**Crystals of two elements: elastic constant C12, density and elastic constant C11**

Below, 11 crystals of two elements are compared by their elastic constant C12, density and elastic constant C11. Every entry is a calculated result, obtained with LDA in SIESTA.

```
crystal   structure  C12 (GPa)  density (g/cm³)  C11 (GPa)
NaN3           R-3m       20.1              2.0       40.2
Li3In         Fm-3m       26.1              3.3       44.2
Mg3Sn    Cu3Au type       30.8              3.7       95.2
Si3As4        P-43m       44.4              4.3      103.8
NbGe      rock salt       50.4              7.9      404.9
AuSn      NiAs type       95.5             11.8      120.5
SnO2       P4_2/mnm      172.3              6.8      209.7
FeNi3    Cu3Au type      222.4              9.4      363.6
NbN       NiAs type      239.0              8.6      643.9
WN        NiAs type      279.6             16.5      631.6
PtW3     Cu3Au type      296.2             20.5      450.1
```

The density ranges from 2.0 g/cm³ for NaN3 to 20.5 g/cm³ for PtW3. Where the density is higher, the elastic constant C12 is mostly higher too. The tendency does not hold for AuSn and NbN: AuSn has the higher density, 11.8 g/cm³ against 8.6 g/cm³, but a lower elastic constant C12, 95.5 GPa against 239.0 GPa.

LDA usually underestimates volumes slightly. As a result, it gives densities that are slightly too high.